Elemental crystals and their electron mean free path at 300 K, elastic constant C11, Poisson's ratio and transverse speed of sound

Each row is one of 11 elemental crystals. The columns give the electron mean free path at 300 K, elastic constant C11, Poisson's ratio and transverse speed of sound. These were calculated in the unnamed plane-wave code with r2SCAN.

```
crystal  structure  electron mean free path at 300 K (nm)  C11 (GPa)  Poisson's ratio  transverse speed of sound (km/s)
Ag             fcc                                  49.36     124.05           0.3694                              1.69
Ag        P6_3/mmc                                  45.38     145.92           0.3677                              1.70
Ti             fcc                                   1.70     136.26           0.3405                              2.95
Zr             fcc                                   1.93     113.78           0.3310                              2.29
Zr             hcp                                   3.93     152.17           0.3143                              2.50
Hf             fcc                                   2.59     142.12           0.2908                              1.95
Mg             hcp                                  26.89      70.52           0.2576                              3.58
Rh             fcc                                   7.80     451.58           0.2569                              3.63
Ti          P6/mmm                                   3.79     210.40           0.2523                              3.88
Ru             hcp                                   8.62     613.12           0.2408                              4.14
Lu             hcp                                   2.27      92.81           0.2332                              1.74
```

The largest value of the electron mean free path at 300 K is 49.36 nm, for Ag (fcc). The smallest is 1.70 nm, for Ti (fcc). The electron mean free path at 300 K and the Poisson's ratio show no clear relation in this table.